### Maximum atomic spin moment and maximum gap near the Fermi level in a set of point defects in crystals that contain bromine

Listed here are 12 point defects in crystals that contain bromine with their maximum atomic spin moment and maximum gap near the Fermi level, calculated at the PBE+D3(BJ) level using the unnamed code.

\begin{tabular}{lrrrr}
\hline
crystal & crystal structure & defect & max. spin moment of an atom (μB) & max. gap near the Fermi level (eV) \\
\hline
NaLiNb2Br12 & Pc & S-doped, cell of 32 atoms & 0.31 & 1.0 \\
Al2PBrCl2 & P2/m & Ti-doped, cell of 24 atoms & 0.69 & 0.8 \\
Te6Br2O11 & Cmcm & S-doped, cell of 38 atoms & 0.56 & 1.9 \\
HfBrN & Pmmn & Br vacancy, cell of 23 atoms & 0.06 & 1.6 \\
BeBr2 & Ibam & F interstitial, cell of 31 atoms & 0.12 & 5.1 \\
CdBr2 & R-3m & Cd vacancy, cell of 35 atoms & 0.18 & 2.7 \\
ZrHfBr8 & P2 & Br vacancy (site 2 of 4), cell of 29 atoms & 0.33 & 1.9 \\
Ta2Br5Cl3 & Cm & Li interstitial, cell of 31 atoms & 0.12 & 0.7 \\
VBrCl & Cm & Cl-on-Br antisite, cell of 36 atoms & 2.33 & 1.2 \\
Nb2Br5Cl3 & Cm & Nb vacancy, cell of 29 atoms & 0.45 & 0.5 \\
Cd2BrCl3 & P3m1 & O-doped, cell of 24 atoms & 0.79 & 2.6 \\
Ir2Br3Cl3 & Pm & S-doped, cell of 32 atoms & 0.30 & 0.6 \\
\hline
\end{tabular}

The maximum gap near the Fermi level does not follow the maximum atomic spin moment in any evident way here. The maximum atomic spin moment ranges from 0.06 μB for the Br vacancy in HfBrN to 2.33 μB for the Cl-on-Br antisite in VBrCl.